### Crystals that contain cadmium: calculated density and mean nearest-neighbour distance

Listed below are the calculated density and mean nearest-neighbour distance of 10 crystals that contain cadmium. The calculations were done with SevenNet-0+D3(BJ) in SevenNet. The mean atomic mass is given for reference. It depends only on the formula and was not computed.

```
crystal        structure  density (g/cm³)  mean nearest-neighbour distance (Å)  mean atomic mass (u)
CdHg5S6               Pm            6.980                                 2.56                 109.0
Mg2Zn3Cd2Te7         R3m            5.162                                 2.70                  97.3
Cd5PbSe3S3            Cm            5.423                                 2.59                  91.9
ZnCdSe2             P3m1            5.443                                 2.50                  83.9
CdCl2          CdI2 type            3.954                                 2.66                  61.1
MnCdS2               R3m            4.163                                 2.43                  57.9
CdI2O6        P2_12_12_1            5.508                                 1.91                  51.4
MgCdS2               R3m            3.520                                 2.46                  50.2
KCdHCO3            P-6m2            3.622                                 1.67                  30.4
CaCdH4O4            P2/m            3.549                                 1.25                  22.1
```

Looking down the table, one sees that the mean atomic mass mostly follows the mean nearest-neighbour distance: crystals with a larger mean nearest-neighbour distance usually have a higher mean atomic mass. The trend does not hold for CdCl2 and CdHg5S6. Although CdCl2 has the larger mean nearest-neighbour distance of the two (2.66 Å against 2.56 Å), its mean atomic mass is lower than that of CdHg5S6 (61.1 u against 109.0 u).